This table gives formation energy and density of states near the Fermi level for 13 crystals of space group C2/m, all values calculated with PBE+D3(BJ) in GPAW 26.7.0.

| crystal | formation energy (eV/atom) | DOS within 0.2 eV of the Fermi level (states/eV per atom) |
|---|---|---|
| PtSnSe4 | −0.372 | 0.135 |
| Sc4Te4SeS | −1.404 | 0.161 |
| IrTe2 | −0.308 | 0.187 |
| TiSn2Se2S4 | −0.702 | 0.190 |
| ScNbSe2S2 | −1.221 | 0.219 |
| Ta2SnSe6 | −0.610 | 0.333 |
| HfTaSe4 | −1.042 | 0.347 |
| TaSe2 | −0.806 | 0.419 |
| Sn2Pb2Se3S3 | −0.397 | 0.451 |
| PdPtTe2 | −0.295 | 0.520 |
| PdPtS2 | −0.259 | 0.547 |
| VSnSe2S2 | −0.539 | 0.560 |
| TiTaTe2S2 | −0.899 | 0.566 |

The formation energy of these crystals shows no clear dependence on their density of states near the Fermi level. The 3 crystals that contain platinum have a mean formation energy of −0.309 eV/atom, the others one of −0.793 eV/atom. PdPtS2 has the highest formation energy in the table, at −0.259 eV/atom, and Sc4Te4SeS the lowest, at −1.404 eV/atom.